Calculations with r2SCAN+rVV10 in VASP were made for 10 crystals of four elements, and the density of states near the Fermi level and Fermi velocity obtained from them are listed below. The crystal structures had been relaxed beforehand with rev-vdW-DF2. The mean atomic mass was derived from the formula of each crystal rather than from the calculations.

| crystal | structure | DOS within 0.2 eV of the Fermi level (states/eV per atom) | mean Fermi velocity (×10⁵ m/s) | mean atomic mass (u) |
|---|---|---|---|---|
| SnPbTeC | R3m | 0.325 | 9.14 | 116.4 |
| NiPtTeS | R3m | 0.659 | 4.76 | 103.4 |
| VPbAsN | P3m1 | 0.409 | 6.63 | 86.8 |
| GePbCS | P3m1 | 0.473 | 5.59 | 81.0 |
| FeNiTeSe | Pmm2 | 0.961 | 2.49 | 80.3 |
| MoGeSnC | R3m | 0.825 | 4.11 | 74.8 |
| GaBSbAs | R3m | 0.357 | 8.96 | 69.3 |
| NbSiSnC | R3m | 0.538 | 4.75 | 62.9 |
| ZrBeTeC | R3m | 0.671 | 3.94 | 60.0 |
| AlInBrN | R3m | 0.178 | 5.96 | 58.9 |

The highest density of states near the Fermi level in the table was that of FeNiTeSe, 0.961 states/eV per atom, and the lowest was that of AlInBrN, 0.178 states/eV per atom. Where the density of states near the Fermi level was higher, the Fermi velocity was mostly lower. This did not hold for GaBSbAs and AlInBrN. The density of states near the Fermi level of GaBSbAs was higher (0.357 states/eV per atom against 0.178 states/eV per atom), while its Fermi velocity was higher (8.96 ×10⁵ m/s against 5.96 ×10⁵ m/s).